Density and mean nearest-neighbour distance for a set of crystals that contain silver

Below you will find 13 crystals that contain silver with their density and mean nearest-neighbour distance, all of them computed with rSCAN in VASP.

\begin{tabular}{lrrr}
\hline
crystal & structure & density (g/cm³) & mean nearest-neighbour distance (Å) \\
\hline
YAg & CsCl type & 6.854 & 3.1402 \\
Ag2Au & CdI2 type & 13.193 & 2.8841 \\
CaAgGe & P-62m & 5.700 & 2.8494 \\
LiTa2AgO6 & R3 & 8.245 & 1.9979 \\
Al4CoAgRu2 & R-3m & 7.445 & 2.4878 \\
Ag2O & Pn-3m & 7.178 & 2.0570 \\
MgInAg2 & Heusler & 7.877 & 2.8963 \\
Cd3Ag2Sn & C2/m & 8.965 & 2.9881 \\
Ag3Sn & Pmmn & 9.805 & 2.9487 \\
FeAg & P4/mmm & 9.146 & 2.7170 \\
NbVAg2O6 & Fm-3m & 6.522 & 2.0582 \\
Ni3Ag2Sn2 & C2/m & 8.776 & 2.5612 \\
LaAg & CsCl type & 7.388 & 3.3027 \\
\hline
\end{tabular}

In this table, the density and the mean nearest-neighbour distance are not related in any clear way.